## Table of band gaps for crystals that contain indium

Here we list band gaps for 7 crystals that contain indium. The calculations used B3LYP and were run in PySCF. Before these calculations, all structures had been relaxed with PBE+D3(BJ). The mean atomic mass is given by the formula of each crystal. It is not a result of the calculations.

| crystal | structure | band gap (eV) | mean atomic mass (u) |
|---|---|---|---|
| AlInS3 | Cm | 2.3 | 47.6 |
| InS | P6_3/mmc | 1.9 | 73.4 |
| InS | C2/m | 1.8 | 73.4 |
| InAuCl4 | C2/m | 2.2 | 75.6 |
| InSe | P6_3/mmc | 1.4 | 96.9 |
| In2TeSe | R3m | 0.9 | 109.1 |
| InTe | P6_3/mmc | 1.2 | 121.2 |

Sorting by band gap roughly reverses the order by mean atomic mass. Crystals with a larger band gap mostly have a lower mean atomic mass. One exception is InAuCl4. It has a larger band gap than InS (C2/m) (2.2 eV against 1.8 eV), but its mean atomic mass is higher (75.6 u against 73.4 u). Of the crystals listed, 3 contain sulfur. On average their band gap is 2.0 eV. The other crystals average 1.4 eV. In the series InS (P6_3/mmc) 1.9 eV, InSe 1.4 eV, InTe 1.2 eV, one element moves down its group. The band gap falls at each step. The band gap is largest for AlInS3 and smallest for In2TeSe. The values are 2.3 eV and 0.9 eV.